## Electron affinity and band gap of films that contain sulfur

Calculated electron affinity and band gap are tabulated for 6 films that contain sulfur. Calculations were done with TASK in VASP. The crystal structures had been relaxed with a different method, PBEsol, before these calculations.

| crystal | crystal structure | film | electron affinity (eV) | band gap (eV) |
|---|---|---|---|---|
| Zn7Al7As2P5S7(11-20) | – | 13 Å, As at the surface | 3.47 | 2.67 |
| ZnAlPS(11-20) | – | 13 Å, P at the surface | 3.51 | 2.69 |
| Zn7Al7P5S7N2(11-20) | – | 13 Å, N at the surface | 2.47 | 2.99 |
| Ga10Hg5Se6S4(010) | – | 9 Å, S at the surface | 3.62 | 1.72 |
| Sn2PbS3(11-20) | P-3m1 | 8.2 Å | 2.75 | 1.70 |
| Zn7Al7Sb2P5S7(11-20) | – | 13 Å, Sb at the surface | 3.45 | 2.33 |

The electron affinity ranges from 2.47 eV for Zn7Al7P5S7N2(11-20) to 3.62 eV for Ga10Hg5Se6S4(010). In this table, the electron affinity does not follow the band gap in any clear way. The band gap of Ga10Hg5Se6S4(010) (1.72 eV) is close to that of Sn2PbS3(11-20) (1.70 eV). Their electron affinity, however, is 3.62 eV and 2.75 eV respectively.